Table: minimum direct gaps for crystals that contain hafnium

Runs with PW91 in ABINIT give the minimum direct gaps of 11 crystals that contain hafnium shown below. A prior relaxation with PBEsol supplies the structures used here. Unlike the other values, the mean atomic mass follows directly from the formula.

```
crystal             mean atomic mass (u)  minimum direct gap (eV)
ZrHf3O8 (P-42m)                     62.9                      4.5
ZrHfS4 (Pmmn)                       66.3                      0.8
Hf5GeN8 (Pm)                        76.9                      1.4
HfTiGe2O6 (P4/mmm)                  46.8                      1.7
ZrHfPb2O6 (I4mm)                    78.0                      2.7
ZrHfSe4 (P-4m2)                     97.6                      0.4
HfO2 (Pca2_1)                       70.2                      4.6
HfSnO4 (Cmmm)                       60.2                      2.4
ZrHfO4 (P-4m2)                      55.6                      4.4
Ba2HfTiO6 (P4/mmm)                  59.7                      2.0
Mg2HfTiO6 (P4/mmm)                  37.1                      1.2
```

- The minimum direct gap ranges from 0.4 eV for ZrHfSe4 to 4.6 eV for HfO2.
- The table shows no consistent connection between mean atomic mass and minimum direct gap.
- Of the crystals listed, 8 contain oxygen. Their mean minimum direct gap is 2.9 eV, that of the others 0.9 eV.